We calculated the mean nearest-neighbour distance and surface energy of 9 films that contain tellurium with PET-OMat-S, using UPET 0.3.1, and collected the results in the table.

```
crystal,crystal structure,film,mean nearest-neighbour distance (Å),surface energy (J/m²)
ZnBeTeS(010),Cm,9.7 Å,2.246,0.208
MgZn4Te5(11-20),R3m,4.3 Å,2.625,0.196
IrSbTe(100),Pca2_1,16.0 Å,2.632,0.938
TiTe2(001),Fd-3m,5.4 Å,2.657,0.267
CrAgTe2(11-20),P-3m1,6.3 Å,2.714,0.458
ZrTe(010),Pnma,7.5 Å,2.820,0.847
Sn2TeSe(11-20),R-3m,8.7 Å,2.859,0.168
GeSb2Te4(10-11),R-3m,11.2 Å,2.892,0.176
LaTe(001),rock salt,9.7 Å,3.159,0.327
```

Among these crystals, Sn2TeSe(11-20) has the lowest surface energy (0.168 J/m²) and IrSbTe(100) the highest (0.938 J/m²). In this table, surface energy and mean nearest-neighbour distance show no clear relation.